**Films that contain aluminium: calculated minimum direct gap, ionisation energy and electron affinity**

This table contains 12 films that contain aluminium. Their minimum direct gap, ionisation energy and electron affinity were computed in CP2K with PBEsol. Before the values were calculated, the structures were relaxed with r2SCAN.

```
crystal             crystal structure    film  minimum direct gap (eV)  ionisation energy (eV)  electron affinity (eV)
AlGa4Sb2As3(11-20)                R3m   6.2 Å                      0.3                    4.83                   4.675
Al3SbPN(010)                       Cm   5.4 Å                      0.5                    5.02                   4.663
AlInCu2O4(10-10)                P-3m1  10.6 Å                      0.7                    4.93                   4.682
Al2B3As5(100)                      C2  16.5 Å                      0.9                    4.49                   3.544
Al2InSb3(100)                   I-4m2   8.9 Å                      1.0                    4.73                   4.064
Al2SbAs(11-20)                   P3m1   8.4 Å                      1.4                    5.08                   3.751
Al5As3P2(11-20)                   R3m   7.9 Å                      1.4                    5.62                   4.417
AlGa2In2P5(010)                    Cm   7.9 Å                      1.5                    5.40                   4.118
AlAs(11-20)                  wurtzite  14.0 Å                      1.7                    5.23                   3.832
Al2In3As3P2(010)                   Cm   4.1 Å                      2.0                    5.43                   3.617
Li5AlO4(010)                     Pmmn   9.6 Å                      3.3                    4.91                   1.657
LaAlO3(11-20)                    R-3c   8.0 Å                      3.7                    6.21                   2.519
```

Crystals with a larger minimum direct gap tend to have a smaller electron affinity. One exception is given by AlGa2In2P5(010), whose minimum direct gap (1.5 eV) is larger than that of Al2B3As5(100) (0.9 eV) while its electron affinity (4.118 eV) is larger than that of Al2B3As5(100) (3.544 eV). For the 3 entries that contain oxygen, the mean electron affinity comes to 2.953 eV. The other entries give a mean of 4.076 eV. The smallest electron affinity was calculated for Li5AlO4(010) and the largest for AlInCu2O4(10-10), with values of 1.657 eV and 4.682 eV respectively.